**Point defects in crystals that contain boron: maximum atomic spin moment, substitution energy and gap between filled and empty levels**

We report calculated maximum atomic spin moment, substitution energy and gap between filled and empty levels for 7 point defects in crystals that contain boron. Calculations used PBE in CP2K.

| crystal | crystal structure | defect | max. spin moment of an atom (μB) | substitution energy (eV) | gap between filled and empty levels (eV) |
|---|---|---|---|---|---|
| BP | – | Si-doped, sheet, cell of 32 atoms | 0.408 | 1.8 | 0.267 |
| AlB2N3 | Imm2 | C-doped, cell of 30 atoms | 0.581 | 3.7 | 0.754 |
| TaNbB2O8 | I-4m2 | W-doped, cell of 48 atoms | 0.826 | 3.9 | 0.564 |
| AlBO3 | R-3c | Hg-doped, cell of 40 atoms | 0.182 | 9.2 | 0.000 |
| MgTiB2O6 | R-3 | Ag-doped, cell of 40 atoms | 0.442 | 6.1 | 0.000 |
| B4PN3 | Cm | O-doped, cell of 32 atoms | 0.802 | 0.4 | 0.418 |
| GaBO3 | R-3c | Zn-doped, cell of 40 atoms | 0.236 | 6.0 | 0.000 |

For the subset of 4 crystals that contain oxygen, the mean gap between filled and empty levels is 0.141 eV. For the remaining crystals it is 0.480 eV. In most cases the gap between filled and empty levels is larger where the maximum atomic spin moment is larger. W-doped TaNbB2O8 deviates from this trend: its maximum atomic spin moment (0.826 μB) exceeds that of C-doped AlB2N3 (0.581 μB), yet its gap between filled and empty levels (0.564 eV) is smaller than that of C-doped AlB2N3 (0.754 eV).

All defects are neutral, and their energies refer to exchange of atoms with the pure elements.